We calculated the density and mean nearest-neighbour distance for 10 crystals that contain selenium and collected the results in the table below. The method was PBE+D3(BJ), and the program was VASP. The column with the mean atomic mass was taken from the formulas, not from the calculations.

```
crystal             density (g/cm³)  mean nearest-neighbour distance (Å)  mean atomic mass (u)
SiSeS (Pbam)                    3.0                               2.1943                  46.4
VSnSe2S2 (P3m1)                 5.1                               2.5188                  65.3
VAsSe4 (P-6m2)                  5.9                               2.5720                  73.6
TeSe2 (C2)                      6.0                               2.5644                  95.2
GaIn3Se4 (P1)                   6.0                               2.5950                  91.3
Sb2Te2Se (Cm)                   6.6                               2.8271                 115.5
ScBiTeSe2 (R3m)                 6.6                               2.8232                 107.9
ZrHfTe2Se2 (Cm)                 7.1                               2.7335                 113.8
ZrPt3Te3Se5 (P3m1)              8.8                               2.6300                 121.2
PtSeS (C2/m)                    9.0                               2.4336                 102.0
```

The mean atomic mass and the mean nearest-neighbour distance tended to move together. Crystals whose mean atomic mass was higher mostly had a mean nearest-neighbour distance that was larger. The trend breaks for PtSeS and VAsSe4. Although the mean atomic mass of PtSeS is higher (102.0 u, compared with 73.6 u for VAsSe4), the mean nearest-neighbour distance of PtSeS is smaller (2.4336 Å, compared with 2.5720 Å). Of all the crystals, Sb2Te2Se had the largest mean nearest-neighbour distance (2.8271 Å), while SiSeS had the smallest (2.1943 Å).